This table gives calculated values of the formation energy, lattice parameter a and density for 7 crystals with the zinc-blende structure, obtained with revTPSS in VASP.

| crystal | formation energy (eV/atom) | a (Å) | density (g/cm³) |
|---|---|---|---|
| AlSb | −0.092 | 6.1804 | 4.2 |
| ZrTe | −0.007 | 6.4638 | 5.4 |
| NbN | −0.542 | 4.7786 | 6.5 |
| InSb | −0.032 | 6.5462 | 5.6 |
| GaSb | −0.097 | 6.1243 | 5.5 |
| PtSi | −0.216 | 5.3716 | 9.6 |
| HfN | −1.454 | 4.8841 | 11.0 |

As a rule, a higher formation energy goes with a larger lattice parameter a, though not in every case. ZrTe and InSb run against this tendency. Although the formation energy of ZrTe is higher, −0.007 eV/atom as against −0.032 eV/atom, its lattice parameter a (6.4638 Å) is smaller than that of InSb (6.5462 Å). Replacing one element by the element below it in the same group does not shift the lattice parameter a in a fixed direction: AlSb 6.1804 Å, GaSb 6.1243 Å, InSb 6.5462 Å. Of the crystals in the table, 3 contain antimony. Their mean lattice parameter a is 6.2836 Å, against 5.3745 Å for the remaining crystals.